# A table of crystals that contain molybdenum: mean nearest-neighbour distance and Fermi velocity

The table below lists the mean nearest-neighbour distance and Fermi velocity of 17 crystals that contain molybdenum, all calculated with RPBE in VASP 6.6.1.

| crystal | structure | mean nearest-neighbour distance (Å) | mean Fermi velocity (×10⁵ m/s) |
|---|---|---|---|
| HfMoN2 | P-6m2 | 2.213 | 2.67 |
| AlFeMo | I4mm | 2.524 | 2.81 |
| AlCu2Mo | F-43m | 2.643 | 2.98 |
| MoSiC2 | R3m | 1.945 | 2.98 |
| Al2Mo | I4/mmm | 2.707 | 3.03 |
| TaMoN2 | P-6m2 | 2.204 | 3.20 |
| VMoN2 | P-6m2 | 2.120 | 3.46 |
| NbMoN2 | P-6m2 | 2.198 | 3.62 |
| MoGe2 | I4/mmm | 2.708 | 3.81 |
| TaMoN2 | Pmm2 | 2.213 | 4.24 |
| TiMoN | P3m1 | 2.099 | 4.66 |
| WMoSi | half-Heusler | 2.603 | 5.00 |
| TaMoC2 | R-3m | 2.221 | 5.49 |
| MoB | Cmcm | 2.096 | 5.59 |
| MoN | NiAs type | 2.189 | 6.64 |
| RhMo | P4/mmm | 2.757 | 6.85 |
| NbMo | Cmmm | 2.794 | 7.66 |

Knowing the mean nearest-neighbour distance of a crystal in this table tells one little about its Fermi velocity. Going down the group in VMoN2 3.46 ×10⁵ m/s, NbMoN2 3.62 ×10⁵ m/s, TaMoN2 (P-6m2) 3.20 ×10⁵ m/s, the Fermi velocity does not simply rise or fall. Among the 3 crystals that contain aluminium, the mean Fermi velocity comes to 2.94 ×10⁵ m/s, whereas the other crystals average 4.71 ×10⁵ m/s. The Fermi velocity spans the range from 2.67 ×10⁵ m/s for HfMoN2 to 7.66 ×10⁵ m/s for NbMo.